# Calculated density of states near the Fermi level and maximum atomic spin moment of phosphorus-doped crystals

The table lists the density of states near the Fermi level and maximum atomic spin moment of 6 phosphorus-doped crystals. All values were calculated with PBEsol in Quantum ESPRESSO 7.5.

| crystal | crystal structure | defect | DOS within 0.4 eV of the Fermi level (states/eV per atom) | max. spin moment of an atom (μB) |
|---|---|---|---|---|
| FeAg3C6N6 | P-31m | P-doped, cell of 32 atoms | 0.31 | 0.6 |
| Ti3CrN4 | P4/mmm | P-doped, cell of 32 atoms | 0.45 | 2.0 |
| SrMn2As2 | P-3m1 | P-doped, cell of 30 atoms | 0.78 | 2.3 |
| Hf4CrN5 | I4/m | P-doped, cell of 30 atoms | 0.38 | 2.1 |
| FeSb | Cmcm | P-doped, cell of 32 atoms | 0.84 | 1.6 |
| Sc2FeSO3 | P-6m2 | P-doped, cell of 28 atoms | 0.38 | 3.1 |

Between the maximum atomic spin moment and the density of states near the Fermi level, this table shows no clear connection. Crystals that contain nitrogen, 3 in all, average 0.38 states/eV per atom in density of states near the Fermi level, against 0.67 states/eV per atom for the rest. P-doped FeSb has the highest density of states near the Fermi level in the table, 0.84 states/eV per atom. The lowest density of states near the Fermi level belongs to P-doped FeAg3C6N6, at 0.31 states/eV per atom.